## Calculated ionisation energy and band gap of films that contain magnesium

We calculated the ionisation energy and band gap of 16 films that contain magnesium with LDA, using VASP, and collect the results here. Before these calculations, all structures had been relaxed with PBE.

| crystal | crystal structure | film | ionisation energy (eV) | band gap (eV) |
|---|---|---|---|---|
| MgZnSe2(10-10) | P6_3mc | 7.2 Å | 6.15 | 1.717 |
| MgSnO3(11-20) | R-3 | 10.7 Å | 7.08 | 1.180 |
| MgSn2O3(010) | P2_1/m | 8.0 Å | 4.94 | 1.397 |
| MgSiO3(11-20) | R3c | 7.3 Å | 7.04 | 3.434 |
| Mg2Sn2As3(11-20) | R3m | 8.1 Å | 4.71 | 0.384 |
| SrMg2N2(11-20) | P-3m1 | 3.6 Å | 3.41 | 0.507 |
| Na4MgTe2Cl2(100) | I4/mmm | 8.8 Å | 4.53 | 1.061 |
| Mg2AsI(11-20) | R3m | 4.4 Å | 5.43 | 1.779 |
| MgCdTe2(11-20) | R3m | 9.3 Å | 5.78 | 1.728 |
| MgBe3O4(11-20) | P3m1 | 7.2 Å | 6.32 | 3.939 |
| CaMg2BiAs(11-20) | – | 10 Å, As at the surface | 4.12 | 0.590 |
| MgZnO2(11-20) | P3m1 | 6.6 Å | 6.16 | 2.149 |
| MgSiN2(100) | Pna2_1 | 10.6 Å | 5.07 | 2.128 |
| MgGeO3(001) | C2/m | 5.9 Å | 7.10 | 2.225 |
| CaMg2Bi2(11-20) | P-3m1 | 7.2 Å | 4.49 | 0.369 |
| MgTe(110) | zinc blende | 20.7 Å | 6.00 | 2.250 |

In this table, MgBe3O4(11-20) has the largest band gap, at 3.939 eV, and CaMg2Bi2(11-20) the smallest, at 0.369 eV. There is a tendency for the ionisation energy and the band gap to rise together, so a higher ionisation energy usually comes with a larger band gap. One exception is MgSnO3(11-20), with an ionisation energy of 7.08 eV and a band gap of 1.180 eV, compared with MgSiN2(100), with an ionisation energy of 5.07 eV and a band gap of 2.128 eV. Its ionisation energy is higher, but its band gap is smaller. The ionisation energy of MgSnO3(11-20) (7.08 eV) is close to that of MgSiO3(11-20) (7.04 eV), yet their band gap differs clearly, at 1.180 eV and 3.434 eV. Averaged over the 6 crystals that contain oxygen, the band gap is 2.387 eV. For the rest of the table it is 1.251 eV.